Table of minimum direct gaps for crystals of two elements

VASP was used with HSEsol to calculate the minimum direct gaps of 7 crystals of two elements. The table gives the results. The crystal structures were relaxed beforehand with r2SCAN. Unlike the other columns, the mean atomic mass is fixed by the formula. It was not calculated.

| crystal | structure | mean atomic mass (u) | minimum direct gap (eV) |
|---|---|---|---|
| SiO2 | Fd-3m | 20.03 | 7.25 |
| GeO2 | Fd-3m | 34.88 | 4.94 |
| FeP2 | Pnnm | 39.26 | 1.79 |
| SnO2 | Fd-3m | 50.24 | 3.44 |
| MgTe | NiAs type | 75.95 | 2.65 |
| CdSe | NiAs type | 95.69 | 0.71 |
| PtO | P4_2/mmc | 105.54 | 0.90 |

Where the minimum direct gap is larger, the mean atomic mass is mostly lower. SnO2 and FeP2 break the tendency. With 3.44 eV, the minimum direct gap of SnO2 is larger than the 1.79 eV of FeP2. Its mean atomic mass, 50.24 u, is higher than the 39.26 u of FeP2. The minimum direct gap is largest for SiO2 and smallest for CdSe. The values are 7.25 eV and 0.71 eV. The minimum direct gap falls steadily down the group: SiO2 7.25 eV, GeO2 4.94 eV, SnO2 3.44 eV.